### Table of bulk modulus and mean nearest-neighbour distance for crystals that contain cadmium

The following table holds the bulk modulus and mean nearest-neighbour distance of 15 crystals that contain cadmium. The values come from calculations in Quantum ESPRESSO with LDA.

```
crystal             bulk modulus (GPa)  mean nearest-neighbour distance (Å)
ZrCdO3 (R-3)                       164                                2.067
CdO (P4_2/mnm)                      97                                2.134
CdS (rock salt)                     93                                2.673
ScCd (CsCl type)                    86                                2.974
Ba3CdF8 (Pm-3m)                     82                                2.440
CdS (wurtzite)                      67                                2.496
CdSe (zinc blende)                  58                                2.605
Cd2TeSe (P3m1)                      51                                2.651
BeCd2Te2Se (P3m1)                   50                                2.547
ZnCd2Te2Se (P3m1)                   50                                2.635
ZnCd2HgTe4 (P-4m2)                  49                                2.721
GaInCdTe4 (I-4)                     35                                2.663
Ba3Zn2Cd (P-3m1)                    29                                3.417
Ba3ZnCd2 (P-3m1)                    28                                3.473
Li3Cd (Fm-3m)                       28                                2.779
```

In most cases, a higher bulk modulus goes with a smaller mean nearest-neighbour distance. Compared with BeCd2Te2Se, ScCd has a higher bulk modulus (86 GPa against 50 GPa) but a mean nearest-neighbour distance that is larger (2.974 Å against 2.547 Å). This pair runs against the tendency. In the table, the mean nearest-neighbour distance of Ba3ZnCd2 (3.473 Å) is the largest, and that of ZrCdO3 (2.067 Å) the smallest.